Worked example on crystals of space group I422 that contain nickel: elastic constant C11, elastic constant C12, elastic constant C13 and lattice parameter a

The table below listed the elastic constant C11, elastic constant C12, elastic constant C13 and lattice parameter a of 6 crystals of space group I422 that contain nickel, all calculated with MACE-MPA-0 in MACE.

| crystal | C11 (GPa) | C12 (GPa) | C13 (GPa) | a (Å) |
|---|---|---|---|---|
| In4NiAg | 91 | 51.9 | 41.6 | 6.73 |
| NiAuPb4 | 80 | 50.8 | 47.8 | 7.22 |
| In4NiCu | 112 | 55.2 | 49.5 | 6.54 |
| ZnAl4Ni | 164 | 91.0 | 66.2 | 6.08 |
| Al4NiPt | 211 | 141.2 | 69.0 | 5.97 |
| Ta4NiRu | 317 | 209.8 | 169.2 | 6.21 |

Crystals with a higher elastic constant C12 mostly had a smaller lattice parameter a, though the tendency was not strict. This did not hold for Ta4NiRu and ZnAl4Ni. Although the elastic constant C12 was higher for Ta4NiRu (209.8 GPa) than for ZnAl4Ni (91.0 GPa), the lattice parameter a of Ta4NiRu (6.21 Å) was larger than that of ZnAl4Ni (6.08 Å). Of all entries, NiAuPb4 had the largest lattice parameter a (7.22 Å) and Al4NiPt the smallest lattice parameter a (5.97 Å).